**Elastic constant C33 and Young's modulus in a set of crystals of four elements**

Using UPET at the PET-OMat-S level, I obtained the elastic constant C33 and Young's modulus for 9 crystals of four elements, as tabulated below. I list the mean atomic mass for reference. It follows from the chemical formula rather than from the calculations.

| crystal | structure | C33 (GPa) | mean atomic mass (u) | Young's modulus (GPa) |
|---|---|---|---|---|
| VInSnC | P3m1 | 141 | 74 | 39 |
| Zn4CdSe3S2 | R3m | 108 | 67 | 67 |
| LaCeSb2Te2 | P4mm | 83 | 130 | 79 |
| NaFeSb2O6 | R3 | 30 | 42 | 83 |
| MnZnSn2O6 | R3 | 171 | 45 | 119 |
| NaFeBi2O6 | R3 | 123 | 59 | 120 |
| TiAl2Co4W | P4/mmm | 245 | 65 | 224 |
| LaCeB8C4 | I4/mmm | 583 | 30 | 246 |
| YSc2InN4 | I-4m2 | 298 | 44 | 275 |

As a rule, though not without exceptions, the crystals with a higher Young's modulus are also those whose elastic constant C33 is higher. An exception is found for NaFeSb2O6 and VInSnC: the Young's modulus of NaFeSb2O6 is higher (83 GPa against 39 GPa), yet its elastic constant C33 is lower (30 GPa against 141 GPa). YSc2InN4 shows the highest Young's modulus in the table, 275 GPa, while VInSnC shows the lowest, 39 GPa.